Table of outward shift of the neighbours, maximum shift of a host atom and gap between filled and empty levels, point defects in crystals that contain silicon

The table holds calculated outward shift of the neighbours, maximum shift of a host atom and gap between filled and empty levels of 14 point defects in crystals that contain silicon. Method: r2SCAN. Program: unnamed code.

\begin{tabular}{lrrrrr}
\hline
crystal & crystal structure & defect & mean outward shift of neighbours (Å) & max. shift of a host atom (Å) & gap between filled and empty levels (eV) \\
\hline
Si3Sn & P-4m2 & Sn vacancy, +1.6\% biaxial strain in the (001) plane, cell of 31 atoms & -0.35 & 0.5 & 0.0 \\
Si3GeO8 & Cmmm & Si-on-Ge antisite, cell of 48 atoms & -0.07 & 0.1 & 5.0 \\
Sr3CaSi8 & R32 & Si vacancy (site 2 of 2), cell of 23 atoms & -0.03 & 0.4 & 0.0 \\
Si5Ge7Sn2 & Imm2 & Ge vacancy (site 2 of 4), cell of 27 atoms & -0.46 & 1.8 & 0.0 \\
Co3IrSi4 & R3 & Co-on-Ir antisite, cell of 32 atoms & -0.06 & 0.1 & 0.0 \\
Si13Sn & R3 & Si vacancy (site 1 of 5), cell of 41 atoms & -0.31 & 0.9 & 0.0 \\
Si7Ge8Sn & F-43m & Ge-on-Si antisite (site 1 of 2), cell of 32 atoms & 0.04 & 0.0 & 0.6 \\
Si3Ge4Sn & P-43m & Sn-on-Si antisite, cell of 32 atoms & 0.18 & 0.2 & 0.5 \\
Si6Ge3Sn & R3m & Si vacancy (site 5 of 6), cell of 29 atoms & -0.55 & 2.1 & 0.0 \\
Co2SiGe & P2\_1 & Co vacancy (next to 6 Co, 3 Ge and 4 Si), cell of 31 atoms & -0.03 & 0.1 & 0.0 \\
Ge2SiN4 & Cc & Si-on-Ge antisite (site 2 of 2), cell of 28 atoms & -0.09 & 0.1 & 3.2 \\
LuScSi2O7 & C2 & O vacancy (site 2 of 4), cell of 32 atoms & -0.18 & 0.2 & 3.2 \\
Si6GeSnO16 & C2 & O vacancy (site 2 of 8), cell of 23 atoms & -0.35 & 1.0 & 4.2 \\
SiGe4SnN8 & I-4 & N vacancy (next to 2 Ge and 1 Si), cell of 27 atoms & -0.01 & 0.2 & 0.3 \\
\hline
\end{tabular}

- The Sn-on-Si antisite in Si3Ge4Sn has the largest outward shift of the neighbours in the table, 0.18 Å. The smallest outward shift of the neighbours belongs to the Si vacancy in Si6Ge3Sn, with -0.55 Å.
- A larger outward shift of the neighbours mostly goes with a smaller maximum shift of a host atom.
- Compare the Si vacancy in Sr3CaSi8 and the Si-on-Ge antisite in Ge2SiN4. For the Si vacancy in Sr3CaSi8, the outward shift of the neighbours is -0.03 Å, for the Si-on-Ge antisite in Ge2SiN4 it is -0.09 Å. So the outward shift of the neighbours of the Si vacancy in Sr3CaSi8 is larger. But the maximum shift of a host atom of the Si vacancy in Sr3CaSi8, 0.4 Å, is larger than that of the Si-on-Ge antisite in Ge2SiN4, 0.1 Å.
- A further exception follows. The Sn-on-Si antisite in Si3Ge4Sn has a larger outward shift of the neighbours than the Si-on-Ge antisite in Si3GeO8 (0.18 Å against -0.07 Å). Its maximum shift of a host atom is larger (0.2 Å against 0.1 Å).